Computed defect formation energy and maximum shift of a host atom for hydrogen interstitials

This entry records the defect formation energy and maximum shift of a host atom of 12 hydrogen interstitials. The values came from PET-OMat-S calculations run in UPET.

| crystal | crystal structure | defect | defect formation energy (eV) | max. shift of a host atom (Å) |
|---|---|---|---|---|
| Ni | fcc | H interstitial, cell of 28 atoms | 0.086 | 0.03 |
| CuIr | WC type | H interstitial, cell of 37 atoms | 0.310 | 0.05 |
| TaN | WC type | H interstitial, cell of 37 atoms | 1.037 | 0.06 |
| Si3N4 | I-43d | H interstitial, cell of 29 atoms | 1.006 | 0.09 |
| ScAl2N3 | P-3m1 | H interstitial, cell of 37 atoms | 1.453 | 0.13 |
| Co3NiSi8 | Cmmm | H interstitial, cell of 25 atoms | 0.957 | 0.15 |
| MgSc2S4 | spinel | H interstitial, cell of 29 atoms | 1.185 | 0.26 |
| InN | rock salt | H interstitial, cell of 33 atoms | 0.630 | 0.31 |
| Pb2SeS | R-3m | H interstitial, +1.5% biaxial strain in the (0001) plane, cell of 29 atoms | 0.865 | 0.33 |
| Zr2HfS6 | P-3m1 | H interstitial, cell of 37 atoms | 0.619 | 0.55 |
| AlBSbAs | R3m | H interstitial, cell of 29 atoms | 0.718 | 0.64 |
| Al2TeC | R3m | H interstitial, cell of 29 atoms | -0.264 | 0.82 |

The highest defect formation energy in the table was found for the H interstitial in ScAl2N3, at 1.453 eV. The lowest defect formation energy was that of the H interstitial in Al2TeC, at -0.264 eV. The maximum shift of a host atom and the defect formation energy did not follow each other in any clear way here. For the 4 crystals that contain nitrogen, the mean defect formation energy came to 1.032 eV. For the remaining crystals it came to 0.559 eV.

Energies of the neutral defects were referenced to the pure elements, with which atoms were exchanged.